## Computed density and volume per atom in crystals of space group Amm2

We calculated the density and volume per atom of 7 crystals of space group Amm2 with PET-MAD-S 1.6 in UPET 0.3.1 and give the results in the table. The mean atomic mass needs no calculation of the crystal. It is fixed by the chemical formula.

| crystal | mean atomic mass (u) | density (g/cm³) | volume per atom (Å³) |
|---|---|---|---|
| Ta2W3CN4 | 98.15 | 15.58 | 10.5 |
| PdPt5Ge3 | 144.41 | 15.38 | 15.6 |
| Al6Cu3IrRu4 | 67.79 | 8.58 | 13.1 |
| LiAg3Pd2H4 | 54.74 | 8.14 | 11.2 |
| Ni2AsP | 55.82 | 7.04 | 13.2 |
| Zn3CdS4 | 54.60 | 4.13 | 22.0 |
| Si8Ge7C | 46.57 | 3.94 | 19.6 |

The volume per atom ranges from 10.5 Å³ for Ta2W3CN4 up to 22.0 Å³ for Zn3CdS4. Sorting by density roughly sorts by volume per atom as well, but in the opposite direction.

Compare PdPt5Ge3 and LiAg3Pd2H4: the density is 15.38 g/cm³ for PdPt5Ge3 and 8.14 g/cm³ for LiAg3Pd2H4, while the volume per atom is 15.6 Å³ and 11.2 Å³. So here the higher density goes with the larger volume per atom. Mean atomic mass: 144.41 u for PdPt5Ge3, 54.74 u for LiAg3Pd2H4. This explains why PdPt5Ge3 is the denser of the two although its volume per atom is larger. Density is the ratio of these two quantities, and here the mass wins.